The table below has 8 films that contain hafnium in it. The columns are density of states near the Fermi level and work function. None of it is measured. It all comes from PBE runs in CP2K 2026.2. Before these runs, the structures had already been relaxed, using PBEsol.

<table>
<tr><th>crystal</th><th>crystal structure</th><th>film</th><th>DOS within 0.2 eV of the Fermi level (states/eV per atom)</th><th>work function (eV)</th></tr>
<tr><td>Hf2Cu(100)</td><td>I4/mmm</td><td>7.8 Å</td><td>1.00</td><td>3.487</td></tr>
<tr><td>Hf2Pd(110)</td><td>I4/mmm</td><td>4.6 Å</td><td>1.23</td><td>3.965</td></tr>
<tr><td>HfNbCN(11-20)</td><td>P-6m2</td><td>5.6 Å</td><td>0.35</td><td>2.833</td></tr>
<tr><td>LiHf2Cd(110)</td><td>–</td><td>9 Å, Li at the surface</td><td>1.04</td><td>3.416</td></tr>
<tr><td>HfCoNiSi2(100)</td><td>I-4m2</td><td>3.7 Å</td><td>0.57</td><td>4.402</td></tr>
<tr><td>HfNiSi2(100)</td><td>Pmn2_1</td><td>7.7 Å</td><td>0.38</td><td>4.210</td></tr>
<tr><td>Hf4TiC5(100)</td><td>C2/m</td><td>18.6 Å</td><td>0.29</td><td>3.746</td></tr>
<tr><td>HfTiN(100)</td><td>Pmn2_1</td><td>7.8 Å</td><td>0.82</td><td>3.194</td></tr>
</table>

For the density of states near the Fermi level, the two ends are Hf2Pd(110) at 1.23 states/eV per atom and Hf4TiC5(100) at 0.29 states/eV per atom. In this set of crystals, the density of states near the Fermi level and the work function don't show a clear connection.